## Computed shear modulus, volume per atom and elastic constant C11 of crystals of space group P4/mmm

The data set covers 15 crystals of space group P4/mmm. For each crystal it gives shear modulus, volume per atom and elastic constant C11, calculated with PET-OMat-S using UPET.

```
crystal	shear modulus (GPa)	volume per atom (Å³)	C11 (GPa)
NbAlCN	126	10.4	471
MnFe3Pt2	118	12.8	461
Ni3PtMo4	96	13.7	292
NbAlCo2	84	12.9	283
Al6PtRh4Ir	61	13.8	282
Co2Ni5Pt	95	11.5	269
Mn3FePt12	76	15.1	259
NbZn2Ni9	79	11.7	250
HfNbSiC	78	15.1	247
Mn4FeNi5	48	12.1	202
Mn3Fe4Pt	53	11.9	155
Na2PbPN	22	20.0	82
CsLaSn2S6	23	25.9	80
La2CuAg	19	26.2	76
Pb4TeSe2S	20	30.8	71
```

The volume per atom ranges from 10.4 Å³ for NbAlCN to 30.8 Å³ for Pb4TeSe2S. A larger volume per atom tends to go with a lower shear modulus. Compare Ni3PtMo4 with Mn3Fe4Pt. The volume per atom of Ni3PtMo4, 13.7 Å³, is larger than the 11.9 Å³ of Mn3Fe4Pt. The shear modulus of Ni3PtMo4, 96 GPa, is higher than the 53 GPa of Mn3Fe4Pt. This goes against the tendency. A further case runs against the tendency. For HfNbSiC, the volume per atom is 15.1 Å³, and for Mn4FeNi5 it is 12.1 Å³. The shear modulus of HfNbSiC is higher, at 78 GPa compared to 48 GPa for Mn4FeNi5.